We calculated the mean nearest-neighbour distance and formation energy of 12 crystals that contain calcium with HSE06, using VASP 6.6.1, and collect the values below.

```
crystal      structure  mean nearest-neighbour distance (Å)  formation energy (eV/atom)
CaInAsO         P6_3mc                               2.2915                      -1.529
Ca5Mg3C16         Fmmm                               1.6229                       0.148
Ca2HgC3N6         C2/m                               1.5335                      -0.460
Ca7MgC16          Fmmm                               1.6516                       0.043
Ca2Pb2BiSbS       I4mm                               2.8537                      -0.696
CaSiAs2          I-42d                               2.4922                      -0.661
Ca2Mg4Se3S3       P2/c                               2.6681                      -1.708
Ca6SiSnO2        Fm-3m                               2.5839                      -1.593
Ca3SiO            Imma                               2.5104                      -1.515
Ca2Mg4Se3S3       P2/m                               2.7131                      -1.697
Ca2MgSbN        P4/mmm                               2.4951                      -1.004
Sr2CaSe3         P-3m1                               3.0648                      -2.239
```

The formation energy is highest for Ca5Mg3C16 at 0.148 eV/atom and lowest for Sr2CaSe3 at -2.239 eV/atom. The table shows a tendency for the mean nearest-neighbour distance to drop as the formation energy rises. An exception appears between Ca2Pb2BiSbS (formation energy -0.696 eV/atom, mean nearest-neighbour distance 2.8537 Å) and CaInAsO (formation energy -1.529 eV/atom, mean nearest-neighbour distance 2.2915 Å). The formation energy is higher for Ca2Pb2BiSbS, but its mean nearest-neighbour distance is larger. Among the 3 crystals that contain carbon, the formation energy averages -0.090 eV/atom. Outside this group the average is -1.405 eV/atom.